### Sheets that contain platinum: energy above the bulk, mean nearest-neighbour distance and band gap

This page collects 12 sheets that contain platinum together with their energy above the bulk, mean nearest-neighbour distance and band gap, which we calculated with PBE+D3(BJ) using the unnamed plane-wave code.

```
crystal             form  energy above the bulk (J/m²)  mean nearest-neighbour distance (Å)  band gap (eV)
CdPtSb3         3 layers                           0.9                               2.8375          0.000
TiPtTe2Se2  single layer                           0.6                               2.6145          0.000
PtTeSe      single layer                           0.8                               2.5969          0.958
PtSnSe4         2 layers                           0.4                               2.5600          0.556
TiPtSnSe6       3 layers                           0.5                               2.5471          0.486
PtSe2           3 layers                           0.7                               2.5204          0.000
TiPtTeSe3   single layer                           0.5                               2.5111          0.000
PtSn2Se2S4  single layer                           0.4                               2.4929          1.434
Pt3Se4S2    single layer                           0.6                               2.4498          1.540
PtSeS       single layer                           0.6                               2.4438          1.543
HfPt2S6         2 layers                           0.5                               2.4135          0.980
PdPtCl4     single layer                           0.4                               2.3127          1.251
```

Although the mean nearest-neighbour distance of TiPtTeSe3 (2.5111 Å) is almost equal to that of PtSn2Se2S4 (2.4929 Å), the two crystals differ markedly in band gap: 0.000 eV against 1.434 eV. Crystals with a larger mean nearest-neighbour distance mostly have a smaller band gap, although the trend is not strict.

One exception to this is PtTeSe, which has a larger mean nearest-neighbour distance than TiPtTeSe3 (2.5969 Å against 2.5111 Å), yet its band gap of 0.958 eV is larger than the 0.000 eV of TiPtTeSe3. PtSnSe4 and PtSe2 also go against the tendency. The mean nearest-neighbour distance of PtSnSe4 is larger at 2.5600 Å, compared with 2.5204 Å for PtSe2, but its band gap is larger, 0.556 eV against 0.000 eV. The 4 crystals that contain sulfur have a mean band gap of 1.374 eV, while the others average 0.406 eV.